Calculations with r2SCAN in the unnamed plane-wave code were carried out for 14 crystals of three elements. The table lists the resulting elastic constant C44 and transverse speed of sound.

| crystal | C44 (GPa) | transverse speed of sound (km/s) |
|---|---|---|
| GaCd3C (Pm-3m) | 13.63 | 1.38 |
| InCuO2 (P6_3/mmc) | 18.79 | 2.49 |
| LaIrGe (I4_1md) | 19.03 | 1.68 |
| HfSF2 (P4/mmm) | 26.36 | 3.12 |
| ErYCu2 (Heusler) | 38.90 | 2.19 |
| LuPtBi (half-Heusler) | 47.42 | 1.86 |
| Cu3AsS4 (I-42m) | 49.16 | 2.81 |
| Zr2RuN (P6_3/mmc) | 58.22 | 3.28 |
| Ti2AlRu (P4/mmm) | 83.89 | 3.14 |
| Zr3InN4 (Pm-3m) | 96.71 | 4.00 |
| YSc2N3 (P-3m1) | 145.58 | 5.48 |
| Sc3In2N5 (I4/mmm) | 146.65 | 4.68 |
| PtRhRu2 (I4/mmm) | 225.55 | 3.51 |
| Ta3VN4 (P-6m2) | 240.32 | 4.40 |

YSc2N3 came out with the highest transverse speed of sound, 5.48 km/s. At the other end, GaCd3C gave 1.38 km/s. Crystals with a higher transverse speed of sound generally had a higher elastic constant C44 as well.

InCuO2 and LuPtBi went against this trend. InCuO2 had the higher transverse speed of sound of the two (2.49 km/s against 1.86 km/s), yet its elastic constant C44 was lower: 18.79 GPa against 47.42 GPa. Comparing YSc2N3 with PtRhRu2 gave one more exception. For YSc2N3, the transverse speed of sound was higher (5.48 km/s as opposed to 3.51 km/s), whereas the elastic constant C44 was lower (145.58 GPa as opposed to 225.55 GPa). Of the entries, 5 contain nitrogen. Their mean transverse speed of sound was 4.37 km/s, against 2.46 km/s for the others.